**Films that contain selenium: electron affinity and minimum direct gap**

So we have 8 films that contain selenium. For each, the table shows the electron affinity and minimum direct gap, calculated with PBEsol. The code was VASP 6.6.1. Before these runs, the structures had already been relaxed, using LDA.

```
crystal             crystal structure                     film  electron affinity (eV)  minimum direct gap (eV)
TlSe(101)                      I4/mcm                   10.3 Å                    4.41                     0.75
Cd3TeSe2(10-10)                     –  11 Å, Te at the surface                    4.24                     0.77
Ge3Se2O4(101)                       –   7 Å, Se at the surface                    4.57                     0.86
Hg2TeSe(11-20)                   P3m1                    6.6 Å                    4.19                     1.10
CdSe(10-10)                         –  11 Å, Se at the surface                    4.44                     1.17
Cd2TeSe(11-20)                   P3m1                    8.8 Å                    3.94                     1.60
BiSeI(010)                       Pnma                    8.4 Å                    4.17                     1.75
Zn3Cd2Se2S3(11-20)                R3m                    5.9 Å                    3.76                     2.19
```

- Put the electron affinity next to the minimum direct gap. Mostly, when one goes up, the other goes down.
- Here's an exception. The electron affinity of Ge3Se2O4(101), 4.57 eV, is larger than the 4.41 eV of TlSe(101). Even so, the minimum direct gap of Ge3Se2O4(101) is larger: 0.86 eV, where TlSe(101) has 0.75 eV.
- Compare Hg2TeSe(11-20) and BiSeI(010). The electron affinity is almost the same, 4.19 eV and 4.17 eV. The minimum direct gap isn't: 1.10 eV against 1.75 eV.
- The minimum direct gap runs from 0.75 eV for TlSe(101) up to 2.19 eV for Zn3Cd2Se2S3(11-20).